## Mean nearest-neighbour distance and band gap of crystals with the half-Heusler structure

11 crystals with the half-Heusler structure were calculated with PBE+D3 in CP2K. The table gives their mean nearest-neighbour distance and band gap.

```
crystal  mean nearest-neighbour distance (Å)  band gap (eV)
BaIF                                   3.291          4.717
BaICl                                  3.416          4.526
BaIBr                                  3.480          4.130
NaLiS                                  2.652          3.182
NaLiSe                                 2.772          2.534
KNaTe                                  3.377          1.964
LiAgS                                  2.558          0.551
AlGaC                                  2.383          0.000
ZnAlC                                  2.280          0.000
AlInC                                  2.531          0.000
MgAuSn                                 2.809          0.000
```

Where the band gap is larger, the mean nearest-neighbour distance is usually larger too. LiAgS and MgAuSn go against this: LiAgS has the larger band gap (0.551 eV against 0.000 eV), yet its mean nearest-neighbour distance is smaller, 2.558 Å against 2.809 Å. Mean band gap: 4.458 eV for the 3 entries that contain barium, 1.029 eV for the rest.